This table covers 7 point defects in crystals that contain silicon. For each crystal it gives the defect formation energy and gap between filled and empty levels. The values come from calculations with r2SCAN in VASP.

```
crystal   crystal structure                                             defect  defect formation energy (eV)  gap between filled and empty levels (eV)
Si5GeSn2               Cmm2                Si-on-Ge antisite, cell of 32 atoms                           0.1                                     0.398
MoSi2                P6_222                  Li interstitial, cell of 28 atoms                           4.9                                     0.000
Si7Sn                 P-43m                Si-on-Sn antisite, cell of 32 atoms                           0.0                                     0.555
Ge2SiN4                  Cc  Si-on-Ge antisite (site 2 of 2), cell of 28 atoms                          -2.6                                     3.170
Si7GeSn2               Imm2         Si vacancy (site 4 of 7), cell of 29 atoms                           2.1                                     0.000
Si7Ge4Sn                 Cm                  Si interstitial, cell of 25 atoms                           4.0                                     0.000
Si5GeN8                  Pm          N vacancy (site 3 of 8), cell of 27 atoms                           3.9                                     0.000
```

The highest defect formation energy in the table belongs to the Li interstitial in MoSi2, at 4.9 eV. The lowest belongs to the Si-on-Ge antisite in Ge2SiN4, at -2.6 eV. Crystals with a higher defect formation energy mostly have a smaller gap between filled and empty levels.